## Crystals that contain oxygen: densities of states near the Fermi level

The densities of states near the Fermi level below are computed values. We got them with vdW-DF in SIESTA 5.4.2, for 9 crystals that contain oxygen. One thing to know: the crystal structures came from an earlier relaxation with r2SCAN. Everything is calculated except the mean atomic mass. That one you read off the formula.

```
crystal    structure  DOS within 0.2 eV of the Fermi level (states/eV per atom)  mean atomic mass (u)
Fe2O3           R-3c                                                        1.3                    32
V2O3            R-3c                                                        0.8                    30
VNiO3           Cmcm                                                        0.7                    32
RuO2          rutile                                                        0.6                    44
VO2           rutile                                                        0.5                    28
IrO2          rutile                                                        0.5                    75
SrCu2O3         Cmmm                                                        0.3                    44
Zn4Bi2O       I4/mmm                                                        0.3                    99
GaInAu2O4       C2/m                                                        0.1                    80
```

For the density of states near the Fermi level, the two ends are Fe2O3 at 1.3 states/eV per atom and GaInAu2O4 at 0.1 states/eV per atom. Put the density of states near the Fermi level next to the mean atomic mass. Mostly, when one goes up, the other goes down. But look at Fe2O3 and VO2. Fe2O3 has the higher density of states near the Fermi level, 1.3 states/eV per atom against 0.5 states/eV per atom. Yet its mean atomic mass is higher: 32 u against 28 u.